## The elastic constant C12 and mean nearest-neighbour distance of crystals of four elements

I ran WC calculations in SIESTA for 7 crystals of four elements, and the table gives the elastic constant C12 and mean nearest-neighbour distance that came out of them.

| crystal | C12 (GPa) | mean nearest-neighbour distance (Å) |
|---|---|---|
| ZnCu2SiS4 (I-4) | 81 | 2.2128 |
| Mg3Pb2As2O2 (I4/mmm) | 64 | 2.4796 |
| ZnAlPSe (R3m) | 48 | 2.3794 |
| Al2GaInSe6 (R3) | 56 | 2.5638 |
| Sr2TiPbO6 (Fm-3m) | 81 | 2.1422 |
| Cd2PbSe2S (P-3m1) | 48 | 2.8310 |
| Sr2ZrPbO6 (P4/mmm) | 116 | 2.2478 |

As a tendency, the mean nearest-neighbour distance falls as the elastic constant C12 rises in this table. The tendency does not hold for Al2GaInSe6 and ZnAlPSe. The elastic constant C12 of Al2GaInSe6 is 56 GPa and that of ZnAlPSe is 48 GPa, but the mean nearest-neighbour distance of Al2GaInSe6, 2.5638 Å, is larger than the 2.3794 Å of ZnAlPSe.